**Crystals that contain niobium: densities of states near the Fermi level**

For 13 crystals that contain niobium, densities of states near the Fermi level were calculated with VASP at the PBEsol level, and the results are collected below. As input, the calculations used structures previously relaxed with PBE. Only the mean atomic mass does not come from the calculations, since it follows directly from the formula.

```
crystal    structure  DOS within 0.2 eV of the Fermi level (states/eV per atom)  mean atomic mass (u)
TiNb3Ru4        Cmmm                                                       1.04                  91.4
Nb3Ga2        P4/mbm                                                       0.41                  83.6
NbCo3       P6_3/mmc                                                       1.03                  67.4
NbNi3         I4/mmm                                                       0.44                  67.2
NbWSi4          C2/m                                                       0.26                  64.8
NbN        NiAs type                                                       0.21                  53.5
Nb2CO          P-6m2                                                       0.13                  53.5
Zr2NbCN2        Immm                                                       0.35                  52.6
NbC        rock salt                                                       0.37                  52.5
NbSi2           Fddd                                                       0.32                  49.7
Sr2ZrNbO6       I4/m                                                       0.24                  45.5
Sr2NbFeO6     P4/mmm                                                       0.27                  42.0
Li4NbO4         I4/m                                                       0.03                  20.5
```

With some exceptions, the crystals whose mean atomic mass is higher also show a higher density of states near the Fermi level. The trend does not hold for NbWSi4 and NbC. Although NbWSi4 has the higher mean atomic mass (64.8 u against 52.5 u), its density of states near the Fermi level is lower: 0.26 states/eV per atom against 0.37 states/eV per atom. With almost equal mean atomic masses, 67.4 u for NbCo3 and 67.2 u for NbNi3, the two still differ in density of states near the Fermi level: 1.03 states/eV per atom against 0.44 states/eV per atom.